For 14 crystals that contain silicon, we collect here the mean nearest-neighbour distance and shear modulus as obtained from GFN1-xTB calculations carried out in tblite 0.8.0.

```
crystal	mean nearest-neighbour distance (Å)	shear modulus (GPa)
HfSi5N8 (R-3m)	1.86	153.48
ZrSi5N8 (F-43m)	1.89	98.94
ZrSi5C6 (P31m)	1.95	86.52
Si3GeSnC3 (Pmm2)	2.02	84.84
Si4Ge2PbC3 (I-4m2)	2.10	65.14
Co6PdPtSi8 (R3)	2.40	53.66
Si3Ge2PbC2 (Cmm2)	2.14	47.36
Si3Sn (C2/m)	2.45	36.20
Si4Ge3Sn (Fmm2)	2.45	36.09
Si3Ge (Fmm2)	2.43	31.56
Si4Ge5Pb (I-4m2)	2.50	30.95
Si2Ge3Sn3 (Cm)	2.49	25.42
Si5Sn2Pb (Cmm2)	2.50	21.20
Si3Sn13 (P3m1)	2.72	18.56
```

On the whole, the mean nearest-neighbour distance is smaller where the shear modulus is higher, although the trend is not strict. An example of an exception is provided by Si3Sn and Si3Ge. The shear modulus is higher for Si3Sn (36.20 GPa) than for Si3Ge (31.56 GPa), but the mean nearest-neighbour distance is larger for Si3Sn, at 2.45 Å against 2.43 Å.